The table lists the maximum shift of a host atom and gap between filled and empty levels of 18 oxygen vacancies, as calculated with PBEsol in Quantum ESPRESSO.

<table>
<tr><th>crystal</th><th>crystal structure</th><th>defect</th><th>max. shift of a host atom (Å)</th><th>gap between filled and empty levels (eV)</th></tr>
<tr><td>TiO2</td><td>I4_1/amd</td><td>O vacancy, cell of 29 atoms</td><td>0.280</td><td>0.0</td></tr>
<tr><td>CsRbO</td><td>half-Heusler</td><td>O vacancy, −0.5% biaxial strain in the (001) plane, cell of 23 atoms</td><td>0.231</td><td>0.2</td></tr>
<tr><td>ZrTiO4</td><td>Pc</td><td>O vacancy (site 1 of 4), cell of 23 atoms</td><td>0.115</td><td>0.4</td></tr>
<tr><td>La5YO9</td><td>Cm</td><td>O vacancy (site 5 of 9), cell of 29 atoms</td><td>0.109</td><td>0.4</td></tr>
<tr><td>Ta3NbO10</td><td>Pm</td><td>O vacancy (site 7 of 10), cell of 27 atoms</td><td>1.124</td><td>0.4</td></tr>
<tr><td>MnO</td><td>R-3m</td><td>O vacancy, cell of 27 atoms</td><td>0.114</td><td>0.4</td></tr>
<tr><td>ScTaO4</td><td>Pc</td><td>O vacancy (site 2 of 4), cell of 23 atoms</td><td>0.099</td><td>0.6</td></tr>
<tr><td>Au2O</td><td>Pn-3m</td><td>O vacancy, cell of 23 atoms</td><td>0.362</td><td>0.7</td></tr>
<tr><td>TiSi3O8</td><td>C2/m</td><td>O vacancy (site 3 of 3), cell of 35 atoms</td><td>0.075</td><td>0.7</td></tr>
<tr><td>LiNbO3</td><td>R-3</td><td>O vacancy, cell of 39 atoms</td><td>0.273</td><td>0.9</td></tr>
<tr><td>ZrO2</td><td>P4_2/nmc</td><td>O vacancy, cell of 23 atoms</td><td>0.086</td><td>1.0</td></tr>
<tr><td>SnO2</td><td>rutile</td><td>O vacancy, cell of 23 atoms</td><td>0.078</td><td>1.1</td></tr>
<tr><td>GaInCu2O4</td><td>P2/m</td><td>O vacancy (next to 1 Cu, 1 Ga and 2 In), cell of 31 atoms</td><td>0.459</td><td>1.3</td></tr>
<tr><td>Pb3O4</td><td>P4_2/mbc</td><td>O vacancy (site 2 of 2), cell of 27 atoms</td><td>0.738</td><td>1.3</td></tr>
<tr><td>MgZnO2</td><td>P3m1</td><td>O vacancy (site 5 of 6), cell of 47 atoms</td><td>0.304</td><td>1.4</td></tr>
<tr><td>Mg3ZnO4</td><td>Pm-3m</td><td>O vacancy (next to 6 Mg), cell of 31 atoms</td><td>0.017</td><td>1.4</td></tr>
<tr><td>ZnO</td><td>Imm2</td><td>O vacancy, −4.5% biaxial strain in the (110) plane, cell of 31 atoms</td><td>0.310</td><td>1.9</td></tr>
<tr><td>SiO2</td><td>C2</td><td>O vacancy (site 3 of 8), cell of 23 atoms</td><td>0.372</td><td>5.0</td></tr>
</table>

Values of maximum shift of a host atom extend from 0.017 Å, calculated for the O vacancy in Mg3ZnO4, up to 1.124 Å, calculated for the O vacancy in Ta3NbO10. No clear relation between the maximum shift of a host atom and the gap between filled and empty levels is apparent in this table.